# Crystals of four elements, calculated elastic constant C33 and shear modulus

We calculated the elastic constant C33 and shear modulus of 6 crystals of four elements with PET-OMAD-S, using UPET. The results are collected in the table.

```
crystal      structure  C33 (GPa)  shear modulus (GPa)
ZrHfTi2N4          R3m      393.2               148.10
MgCdHgS3          P3m1       88.1                15.28
ZrTiNbN3          P3m1      371.7               130.93
Ta3ZnMo3Ge          R3      309.9                93.13
Al4Ga2P5N         P3m1      182.3                39.12
Hf3Ta2Nb2N7        R3m      389.9               140.12
```

The elastic constant C33 ranged from 88.1 GPa for MgCdHgS3 to 393.2 GPa for ZrHfTi2N4. There was no exception: listing the crystals by elastic constant C33 listed them by shear modulus as well.